On the mean nearest-neighbour distance and density of crystals of space group Pmmm

The table lists mean nearest-neighbour distance and density for 9 crystals of space group Pmmm, calculated with PBE in VASP 6.6.1. The mean atomic mass is taken from the formula rather than computed.

```
crystal     mean nearest-neighbour distance (Å)  mean atomic mass (u)  density (g/cm³)
Zr3HfS8                                  2.6986                    59             4.82
Sr2InCu3O7                               2.0583                    46             5.96
HfTi2TaO8                                2.0137                    49             6.94
ZrHfSi2                                  2.7278                    81             7.52
MnFe2Ni                                  2.4732                    56             7.93
HfIr2WO8                                 2.0096                    73            10.41
MnCoNi5Pt                                2.5269                    75            10.56
TiCoCuPt                                 2.5897                    91            11.47
Pd3Pt3Si2                                2.7278                   120            13.59
```

A larger mean nearest-neighbour distance mostly goes with a higher mean atomic mass. An exception: Zr3HfS8 has the larger mean nearest-neighbour distance (2.6986 Å against 2.5269 Å for MnCoNi5Pt) but a lower mean atomic mass (59 u against 75 u).